## Crystals that contain sulfur: refractive indices

The table below lists the refractive indices of 9 crystals that contain sulfur, calculated with r2SCAN+D4 in the unnamed plane-wave code. All calculations start from structures that had already been relaxed with r2SCAN. Keep in mind that the mean atomic mass comes straight from the formula, not from the calculations. Calculations of this kind do not show whether all of these crystals can actually be made, and some of them exist only on paper.

```
crystal        structure  mean atomic mass (u)  long-wavelength refractive index
CuAg2C3S3N3           Cm                  37.8                               1.9
CuAg2SeC3S2N3         Cm                  41.7                               1.9
CuAg2Se2C3SN3         Cm                  45.6                               2.0
Li2In2SeS3            C2                  52.3                               2.2
ZnS                  R3m                  48.7                               2.3
ZnS               P6_3mc                  48.7                               2.3
CdS                  R3m                  72.2                               2.3
AlGaAg2S4            I-4                  55.1                               2.4
In2TeS            Pmn2_1                  97.3                               3.1
```

- In general, where the mean atomic mass is higher, the refractive index is higher too, with some exceptions.
- Li2In2SeS3 does not fit this tendency. Its mean atomic mass is higher than that of ZnS (R3m) (52.3 u against 48.7 u), yet its refractive index is lower (2.2 against 2.3).
- Averaged over the 3 crystals that contain carbon, the refractive index is 1.9. For the rest it is 2.4.